Point defects in crystals that contain fluorine: maximum atomic spin moment, change in volume per atom and gap between filled and empty levels

Here are the maximum atomic spin moment, change in volume per atom and gap between filled and empty levels for 9 point defects in crystals that contain fluorine. All values were calculated with PBE, using VASP.

| crystal | crystal structure | defect | max. spin moment of an atom (μB) | change in volume (%) | gap between filled and empty levels (eV) |
|---|---|---|---|---|---|
| SnF2 | P4_12_12 | Ga-doped, cell of 24 atoms | 0.4 | −1.727 | 0.71 |
| SrMgF4 | Cmc2_1 | Li-doped, cell of 24 atoms | 0.2 | −0.665 | 0.00 |
| CaF2 | Pnma | Ag-doped, cell of 24 atoms | 0.5 | 0.398 | 0.50 |
| K2NiF4 | I4/mmm | Cu-doped, cell of 28 atoms | 1.6 | 1.081 | 0.00 |
| MgSbF5 | P2_1/c | Fe-doped, cell of 28 atoms | 3.6 | 1.485 | 0.46 |
| MnCoF4 | Cmm2 | S-doped, cell of 24 atoms | 4.6 | 2.171 | 0.27 |
| MgF2 | rutile | Au-doped, +1.5% biaxial strain in the (001) plane, cell of 24 atoms | 0.6 | 3.756 | 0.51 |
| ZnF2 | rutile | Au-doped, cell of 24 atoms | 0.6 | 3.944 | 0.47 |
| KAuF4 | I4/mcm | Se-doped, cell of 24 atoms | 0.5 | 6.437 | 0.37 |

In this table, the maximum atomic spin moment and the gap between filled and empty levels are not related in any clear way.